**A comparison of density, formation energy and volume per atom across crystals of four elements**

For this report I calculated the density, formation energy and volume per atom of 9 crystals of four elements, using MACE-MPA-0 in MACE, and the results are gathered in the table below. The mean atomic mass is fixed by the formula, so it is not one of the calculated results.

```
crystal	density (g/cm³)	mean atomic mass (u)	formation energy (eV/atom)	volume per atom (Å³)
YAl4BN6 (P3m1)	3.614	24.3	-1.0506	11.2
GaInCdSe4 (P222)	4.999	87.5	-0.6040	29.1
KTi2BiO6 (Pmm2)	5.178	44.0	-2.6110	14.1
Ti2Cr2CN3 (Cmmm)	6.023	31.7	-0.9770	8.7
BaSc2HfO6 (R32)	6.175	50.2	-3.3100	13.5
LaNiPtSi2 (I4mm)	8.432	89.8	-0.8754	17.7
ZrHfPb2O6 (Amm2)	8.709	78.0	-2.6533	14.9
LaInRh2Bi (I4mm)	9.453	133.7	-0.4881	23.5
MnCoPtGe (F-43m)	11.521	95.4	-0.2196	13.7
```

There is a general tendency for the density to be higher where the mean atomic mass is higher. One exception concerns GaInCdSe4 and Ti2Cr2CN3. The mean atomic mass is higher for GaInCdSe4 (87.5 u) than for Ti2Cr2CN3 (31.7 u), while the density of GaInCdSe4, at 4.999 g/cm³, is lower than that of Ti2Cr2CN3, at 6.023 g/cm³. The lower density of GaInCdSe4 compared with Ti2Cr2CN3, despite its heavier atoms, is explained by the space they occupy: the volume per atom is 29.1 Å³ for GaInCdSe4 and 8.7 Å³ for Ti2Cr2CN3. Since density is mean atomic mass over volume per atom, the larger volume more than offsets the extra mass.

These results do not show whether all of the crystals can be made in practice, and some of them have only been proposed on paper.